For 15 crystals of three elements, the table reports the Debye temperature, elastic constant C12, density and elastic constant C33, computed at the PBE level in the unnamed plane-wave code.

| crystal | structure | elastic Debye temperature (K) | C12 (GPa) | density (g/cm³) | C33 (GPa) |
|---|---|---|---|---|---|
| ScPO4 | I-4 | 352.7 | 25 | 1.8 | 65.5 |
| K3SI | R3 | 147.0 | 5 | 2.1 | 14.6 |
| ZrAs2S6 | P4_2/m | 169.0 | 1 | 2.7 | 67.5 |
| SiGeO4 | I-4 | 380.4 | -15 | 2.9 | 66.5 |
| Al5GaAs6 | P31m | 366.8 | 44 | 3.8 | 141.0 |
| CsRbBr2 | P4/mmm | 124.4 | 5 | 4.0 | 29.8 |
| ZnSiAs2 | I-42d | 358.5 | 45 | 4.6 | 103.9 |
| GaAlSb2 | P-4m2 | 264.7 | 17 | 4.7 | 74.8 |
| Y5Si3Ge | P6_3/mcm | 336.8 | 65 | 4.7 | 103.8 |
| In2AsP | P-4m2 | 257.2 | 23 | 5.0 | 77.8 |
| V2SiC | P4/mmm | 616.0 | 173 | 5.0 | 394.3 |
| Ga3BiAs2 | I-4m2 | 241.5 | 25 | 5.9 | 77.0 |
| Zr3NbB8 | P6/mmm | 903.5 | 75 | 6.3 | 415.9 |
| Lu2Ga8Cu | P4/mmm | 258.8 | 39 | 8.0 | 121.5 |
| NiRhPb4 | I422 | 177.1 | 48 | 12.1 | 115.1 |

Crystals with a higher elastic constant C33 tend to have a higher elastic constant C12 as well, although the relation is not strict. One case that departs from this is Al5GaAs6, whose elastic constant C33 of 141.0 GPa exceeds the 103.8 GPa of Y5Si3Ge, while its elastic constant C12 of 44 GPa is lower than the 65 GPa of Y5Si3Ge. Values of the elastic constant C12 lie between -15 GPa, for SiGeO4, and 173 GPa, for V2SiC.